# Summary of density, minimum direct gap and volume per atom for crystals of space group C2/m

The table lists the density, minimum direct gap and volume per atom of 8 crystals of space group C2/m, calculated with PBE in CP2K. Compared with measurements, PBE usually gives slightly larger volumes and therefore slightly lower densities. Whether all of these crystals can be made was not settled by the calculations, and some are known only on paper.

| crystal | density (g/cm³) | minimum direct gap (eV) | volume per atom (Å³) |
|---|---|---|---|
| K2LaLuTe4 | 4.975 | 1.475 | 37.653 |
| Pb2TeS | 7.640 | 0.666 | 31.193 |
| Y2Ti2O7 | 3.860 | 3.904 | 15.077 |
| ZrTi3O8 | 4.469 | 1.853 | 11.235 |
| SiO2 | 3.568 | 5.467 | 9.321 |
| AlGa4N5 | 6.528 | 0.835 | 9.563 |
| Pb4TeSe2S | 7.756 | 0.421 | 30.679 |
| Mg4ZrHfO8 | 4.822 | 4.170 | 12.173 |

Crystals with a higher density mostly had a smaller minimum direct gap. One exception was Mg4ZrHfO8: its density was higher than that of Y2Ti2O7 (4.822 g/cm³ against 3.860 g/cm³), yet its minimum direct gap was larger (4.170 eV against 3.904 eV). The density ranged from 3.568 g/cm³ for SiO2 to 7.756 g/cm³ for Pb4TeSe2S. Averaged over the 4 crystals that contain oxygen, the density was 4.180 g/cm³, compared with 6.725 g/cm³ for the others.